Here are the density of states near the Fermi level, net spin moment per atom and degree of spin polarisation near the Fermi level I calculated for 6 crystals of space group I-42m that contain oxygen, using r2SCAN as implemented in GPAW.

| crystal | DOS within 0.2 eV of the Fermi level (states/eV per atom) | net moment per atom (μB) | degree of spin polarisation (%) |
|---|---|---|---|
| BaCaRu2O6 | 0.27 | 0.40 | 92.10 |
| RbV2SbO6 | 0.35 | 0.20 | 100.00 |
| CaRu2PbO6 | 0.29 | 0.40 | 80.85 |
| Cu3BiO4 | 0.50 | 0.12 | 55.73 |
| RbV2BiO6 | 0.32 | 0.20 | 99.99 |
| KLaRu2O6 | 0.27 | 0.40 | 92.02 |

The density of states near the Fermi level and the net spin moment per atom broadly run against each other here, so that a higher density of states near the Fermi level usually comes with a smaller net spin moment per atom. Among the crystals that contain ruthenium, of which there are 3, the mean density of states near the Fermi level comes to 0.28 states/eV per atom. The other crystals have a mean of 0.39 states/eV per atom.